Calculated density, minimum optical phonon frequency and volume per atom of crystals that contain oxygen

This table gathers calculated values of the density, minimum optical phonon frequency and volume per atom for 8 crystals that contain oxygen. All of them come from PET-OMAD-S calculations run in UPET 0.3.1.

```
crystal     structure  density (g/cm³)  min. optical phonon at Γ (cm⁻¹)  volume per atom (Å³)
K2O            rutile            2.070                            62.82                25.192
Li3W4O12        Im-3m            6.906                          -186.59                11.999
La3Mo2N3O4      I-4m2            7.340                           -45.18                13.472
Sr6ZrO8         Fm-3m            4.839                            68.77                17.041
Li2W3O9         P-3m1            6.881                           -85.63                12.227
NaHO           P2_1/m            2.143                          -288.91                10.331
La3Si2N3O4      I-4m2            6.759                            42.34                11.853
TiWO5          Pmn2_1            5.656                            26.25                13.073
```

As a broad tendency, the crystals with a larger volume per atom are also the ones with a higher minimum optical phonon frequency, though not in every case. One exception is La3Mo2N3O4 compared with La3Si2N3O4. Although the volume per atom of La3Mo2N3O4 is larger, at 13.472 Å³ against 11.853 Å³, its minimum optical phonon frequency of -45.18 cm⁻¹ is lower than the 42.34 cm⁻¹ of La3Si2N3O4. Looking at the minimum optical phonon frequency column, Sr6ZrO8 stands at the top with 68.77 cm⁻¹, whereas NaHO, at -288.91 cm⁻¹, has the lowest minimum optical phonon frequency of the table. A similar volume per atom, 11.999 Å³ for Li3W4O12 and 11.853 Å³ for La3Si2N3O4, does not lead to a similar minimum optical phonon frequency here: the values are -186.59 cm⁻¹ and 42.34 cm⁻¹.

Frequencies in the table that carry a negative sign are imaginary frequencies, and their presence shows that this form of the structure is not stable.